A look at gap between filled and empty levels and defect formation energy in point defects in crystals that contain phosphorus

Calculations with r2SCAN in VASP 6.6.1 give the gap between filled and empty levels and defect formation energy of 11 point defects in crystals that contain phosphorus, collected in the table below.

```
crystal        crystal structure                                               defect  gap between filled and empty levels (eV)  defect formation energy (eV)
CuAgPO4                   P2_1/c                   Ag-on-P antisite, cell of 28 atoms                                      0.00                           9.7
Ga2InP3                    I-4m2                         Ga vacancy, cell of 29 atoms                                      0.00                           4.9
B6P                         R-3m            B vacancy (next to 6 B), cell of 27 atoms                                      0.00                           4.7
Al4InAs2P3                   R3m  P vacancy (next to 3 Al and 1 In), cell of 29 atoms                                      0.00                           4.2
In5Sb2P3                     R3m     P-on-In antisite (site 5 of 5), cell of 30 atoms                                      0.00                           2.7
Ga3In4AsP6                    Cm     P-on-In antisite (site 3 of 4), cell of 28 atoms                                      0.21                           2.6
GaIn5Sb2P4                  C222                   Sb-on-P antisite, cell of 24 atoms                                      0.38                           0.5
Al5Ga2InAs2P6                 P1     As-on-P antisite (site 6 of 6), cell of 32 atoms                                      1.84                           0.2
Ca3Zn2Cu2P4                P-3m1                  Ca-on-Zn antisite, cell of 44 atoms                                      0.24                          −0.1
Al3InSb2AsP                 Pmm2                  Al-on-In antisite, cell of 32 atoms                                      0.89                          −0.3
In4SbP3                    P-43m                   P-on-Sb antisite, cell of 32 atoms                                      0.43                          −0.6
```

Where the defect formation energy is higher, the gap between filled and empty levels is mostly smaller. Not every pair fits. With a defect formation energy of 0.2 eV, the As-on-P antisite in Al5Ga2InAs2P6 is ahead of the P-on-Sb antisite in In4SbP3 at −0.6 eV, but its gap between filled and empty levels of 1.84 eV is larger than the 0.43 eV of the P-on-Sb antisite in In4SbP3. In these figures, the defects carry no charge, and atoms are exchanged with the pure elements.